**Calculated mean nearest-neighbour distance, energy above the bulk and layer spacing of sheets that contain bismuth**

Below are PET-MAD-S 1.6+D3(BJ) values of mean nearest-neighbour distance, energy above the bulk and layer spacing for 11 sheets that contain bismuth, all calculated with UPET 0.3.1.

| crystal | form | mean nearest-neighbour distance (Å) | energy above the bulk (J/m²) | layer spacing (Å) |
|---|---|---|---|---|
| Bi2Te3 | 3 layers | 3.093 | 0.332 | 10.5856 |
| Bi3SbTe6 | 3 layers | 3.049 | 0.338 | 10.5770 |
| BiSb5Te9 | 2 layers | 3.023 | 0.347 | 10.5316 |
| Bi2SbAsTe5Se | 2 layers | 2.937 | 0.357 | 10.2783 |
| BiSb3Te3Se3 | 2 layers | 2.856 | 0.341 | 10.0271 |
| BiSbTe2S | 2 layers | 2.925 | 0.393 | 10.0174 |
| Bi3SbTeSe3S2 | 2 layers | 2.819 | 0.370 | 9.6340 |
| InBiSe3 | 2 layers | 2.787 | 0.392 | 9.4628 |
| AgBiAsCl | 4 layers | 2.711 | 0.784 | 7.2357 |
| AgBiCl2O | 2 layers | 2.425 | 0.916 | 6.4149 |
| BiSbBr6 | 2 layers | 2.827 | 0.200 | 6.3778 |

The highest energy above the bulk in the table belongs to AgBiCl2O (0.916 J/m²), the lowest energy above the bulk to BiSbBr6 (0.200 J/m²). Crystals with a higher energy above the bulk tend to have a smaller mean nearest-neighbour distance.

Compared with BiSbBr6, BiSb5Te9 has a higher energy above the bulk (0.347 J/m² versus 0.200 J/m²) and yet a larger mean nearest-neighbour distance (3.023 Å versus 2.827 Å). The comparison of Bi2SbAsTe5Se with BiSb3Te3Se3 also runs against the tendency. Bi2SbAsTe5Se has a higher energy above the bulk, 0.357 J/m² compared with 0.341 J/m², while its mean nearest-neighbour distance, 2.937 Å, is larger than that of BiSb3Te3Se3, 2.856 Å. The mean energy above the bulk is 0.335 J/m² among the 7 crystals that contain antimony and 0.606 J/m² among the rest.